# Substitution energy, distance to the site's neighbours and change in volume per atom across point defects in crystals that contain carbon

Logged here are 7 point defects in crystals that contain carbon with their substitution energy, distance to the site's neighbours and change in volume per atom, computed at the SevenNet-0+D3(BJ) level using SevenNet 0.13.0.

```
crystal	crystal structure	defect	substitution energy (eV)	mean distance to neighbours (Å)	change in volume (%)
BaCd2TeC	P3m1	I-doped, cell of 30 atoms	-0.534	3.38	0.64
SrC2	I4/mmm	Ba-doped, cell of 24 atoms	0.328	3.00	2.69
Si2Ge2SnC	P3m1	Bi-doped, cell of 24 atoms	1.053	2.71	2.36
HfSiC2	P3m1	Ga-doped, cell of 32 atoms	2.060	2.05	1.40
MgAl2C2	P-3m1	Sn-doped, cell of 30 atoms	2.245	2.17	2.56
NaYC2O6	C2	Ga-doped, cell of 30 atoms	2.408	1.78	5.63
SiC	I-4m2	In-doped, −1.2% biaxial strain in the (001) plane, cell of 32 atoms	3.760	2.12	2.54
```

On the whole, crystals with a larger distance to the site's neighbours have a lower substitution energy. The tendency is not without exceptions. Sn-doped MgAl2C2 goes against this: its distance to the site's neighbours is larger than that of Ga-doped HfSiC2 (2.17 Å against 2.05 Å), yet its substitution energy is higher (2.245 eV against 2.060 eV). Of the crystals listed, In-doped SiC has the highest substitution energy, at 3.760 eV, whilst I-doped BaCd2TeC has the lowest, at −0.534 eV. For the defect energies, atoms are exchanged with the pure elements, and the defects carry no charge.